**Mean nearest-neighbour distance and Young's modulus of crystals that contain oxygen from calculation**

The table lists the mean nearest-neighbour distance and Young's modulus of 10 crystals that contain oxygen, calculated with AM05+U in VASP. No calculation enters the mean atomic mass, which is fixed by the chemical formula.

| crystal | structure | mean atomic mass (u) | mean nearest-neighbour distance (Å) | Young's modulus (GPa) |
|---|---|---|---|---|
| GeO2 | P4_2/mnm | 35 | 1.8982 | 330.9 |
| SrTiO3 | cubic perovskite | 37 | 2.1235 | 282.6 |
| CaTiO3 | cubic perovskite | 27 | 2.0958 | 271.9 |
| GaInCu2O4 | P-3m1 | 47 | 1.8939 | 112.2 |
| ZrO2 | P4_2/mnm | 41 | 2.0994 | 247.7 |
| SnO2 | P4_2/mnm | 50 | 2.0720 | 233.9 |
| SiO2 | P4_2/mnm | 20 | 1.7664 | 512.5 |
| ScGaCu2O4 | P-3m1 | 38 | 1.8780 | 129.1 |
| SrCaTi2O6 | Fm-3m | 32 | 2.1100 | 277.6 |
| TiO2 | P4_2/mnm | 27 | 1.9746 | 280.6 |

Crystals with a higher mean atomic mass tend to have a lower Young's modulus. The trend does not hold for SrTiO3 and CaTiO3. Although the mean atomic mass of SrTiO3 is higher (37 u compared with 27 u), its Young's modulus is higher, at 282.6 GPa against 271.9 GPa. The highest Young's modulus in the set belongs to SiO2, at 512.5 GPa, while GaInCu2O4 has the lowest Young's modulus, at 112.2 GPa.